The minimum direct gaps given here for 10 crystals of space group P-4m2 were obtained by calculation, with PBE as the method and GPAW as the code. Before these calculations, the crystal structures had been relaxed with a different method, r2SCAN. While the other values are calculated, the mean atomic mass is simply obtained from the chemical formula.

| crystal | minimum direct gap (eV) | mean atomic mass (u) |
|---|---|---|
| ZnCdTe2 | 0.9 | 108.2 |
| Cd2TeSe | 0.5 | 107.8 |
| ZrHfO4 | 4.4 | 55.6 |
| Zr2Hf4SiGeO16 | 4.0 | 52.2 |
| ZrGeO4 | 1.2 | 38.0 |
| ZrTiO4 | 2.5 | 33.8 |
| ZrSiO4 | 2.5 | 30.6 |
| Si3SnO8 | 3.7 | 27.6 |
| ZrSi3O8 | 4.7 | 25.3 |
| Si3GeO8 | 4.9 | 23.7 |

Comparing the columns shows that a lower mean atomic mass mostly accompanies a larger minimum direct gap, even if the pattern has exceptions. A counterexample appears with ZrHfO4 and ZrSiO4: with 4.4 eV against 2.5 eV, ZrHfO4 has the larger minimum direct gap, and still its mean atomic mass is higher, at 55.6 u compared with 30.6 u. Likewise, Zr2Hf4SiGeO16 has a larger minimum direct gap than ZrTiO4 (4.0 eV against 2.5 eV), and still the mean atomic mass of Zr2Hf4SiGeO16 is higher, with 52.2 u compared with 33.8 u. The largest minimum direct gap in this set belongs to Si3GeO8 (4.9 eV), and the smallest minimum direct gap belongs to Cd2TeSe (0.5 eV). Averaged over the 5 crystals that contain silicon, the minimum direct gap is 4.0 eV. For the rest of the table the mean is 1.9 eV.